The table below lists the surface energy, work function and mean nearest-neighbour distance of 11 films that contain germanium. I calculated all values with PBEsol in VASP.

```
crystal        crystal structure    film  surface energy (J/m²)  work function (eV)  mean nearest-neighbour distance (Å)
Ni3Ge(111)            Cu3Au type  10.2 Å                   1.95                 5.0                               2.4683
CoPtSiGe(110)               P4mm   7.0 Å                   1.00                 5.0                               2.3425
NiPtSiGe(110)             Pmc2_1   9.1 Å                   1.35                 4.8                               2.3287
Pt2SiGe(100)              Pmn2_1   5.4 Å                   1.52                 4.8                               2.4058
NiIrGe2(100)              Pmn2_1   3.6 Å                   1.42                 4.7                               2.3867
Ni2SiGe(001)              P2_1/m  17.0 Å                   1.64                 4.5                               2.2893
WSiGe(110)                  I4mm  11.5 Å                   2.26                 4.4                               2.5496
TiNiGe2(100)              Pmn2_1   7.7 Å                   1.30                 4.4                               2.4508
Ti2SiGe3(100)                 C2   6.4 Å                   1.71                 4.3                               2.5644
ZrGeSb(100)               P4/nmm   7.6 Å                   1.48                 4.1                               2.7640
LaCuGe(11-20)           P6_3/mmc   6.4 Å                   1.44                 3.6                               2.6162
```

ZrGeSb(100) has the largest mean nearest-neighbour distance here (2.7640 Å), while Ni2SiGe(001) sits at the other end with 2.2893 Å. As a rule of thumb, the mean nearest-neighbour distance and the work function pull in opposite directions here: where the mean nearest-neighbour distance is larger, the work function tends to be smaller. The rule does not hold for Ni3Ge(111) compared with Ni2SiGe(001). Its mean nearest-neighbour distance is larger (2.4683 Å versus 2.2893 Å), but its work function is larger (5.0 eV versus 4.5 eV).